Computed with PET-OMat-S (UPET): minimum optical phonon frequency and lattice parameter a for 8 crystals of space group I-42d that contain tellurium.

| crystal | min. optical phonon at Γ (cm⁻¹) | a (Å) |
|---|---|---|
| Tl2GeTe | 25 | 6.62 |
| AgInTe2 | 28 | 6.58 |
| MgHgTe2 | 27 | 6.56 |
| Lu2GeTe | 20 | 6.53 |
| Sc2GeTe | 34 | 6.29 |
| InCuTe2 | 46 | 6.29 |
| Ga2SnTe | 42 | 6.28 |
| AlCuTe2 | 50 | 6.09 |

The largest lattice parameter a belongs to Tl2GeTe (6.62 Å) and the smallest to AlCuTe2 (6.09 Å). The minimum optical phonon frequency and the lattice parameter a tend to move in opposite directions: higher minimum optical phonon frequency, smaller lattice parameter a. AgInTe2 and Lu2GeTe go against this: AgInTe2 has the higher minimum optical phonon frequency (28 cm⁻¹ vs 20 cm⁻¹), yet its lattice parameter a is larger (6.58 Å vs 6.53 Å).